## Energy above the bulk, work function and maximum atomic spin moment across a set of single layers

The table lists energy above the bulk, work function and maximum atomic spin moment for 14 single layers, all calculated with rVV10 in VASP.

| crystal | energy above the bulk (J/m²) | work function (eV) | max. spin moment of an atom (μB) |
|---|---|---|---|
| FeBr2 | 0.29 | 5.5 | 3.47 |
| MnFeCl4 | 0.27 | 5.9 | 4.43 |
| VCrP2Se8 | 0.36 | 5.1 | 2.84 |
| MnFeP2Te6 | 0.45 | 4.7 | 2.94 |
| VCr2Te4Se2 | 0.50 | 5.1 | 2.65 |
| FeI2 | 0.30 | 5.2 | 3.38 |
| TiVP2Te6 | 0.41 | 4.5 | 2.11 |
| VNi3Te8 | 0.60 | 4.8 | 1.46 |
| CrGa2S4 | 0.40 | 3.9 | 2.21 |
| CdFeBr4 | 0.27 | 5.6 | 3.47 |
| CrTe2 | 0.57 | 5.3 | 2.71 |
| CrCuBr4 | 0.30 | 5.2 | 3.00 |
| NiPS4 | 0.40 | 5.5 | 0.60 |
| CoPd5I2 | 0.51 | 4.7 | 2.28 |

Crystals with a larger maximum atomic spin moment mostly have a lower energy above the bulk, though not without exceptions. CrTe2 runs against this: its maximum atomic spin moment is larger than that of NiPS4 (2.71 μB against 0.60 μB), yet its energy above the bulk, 0.57 J/m², is higher than the 0.40 J/m² of NiPS4. With 4.43 μB, MnFeCl4 has the largest maximum atomic spin moment in the table, while NiPS4 has the smallest, 0.60 μB. For the 5 crystals that contain iron, the mean maximum atomic spin moment comes to 3.54 μB. The other crystals give a mean of 2.21 μB.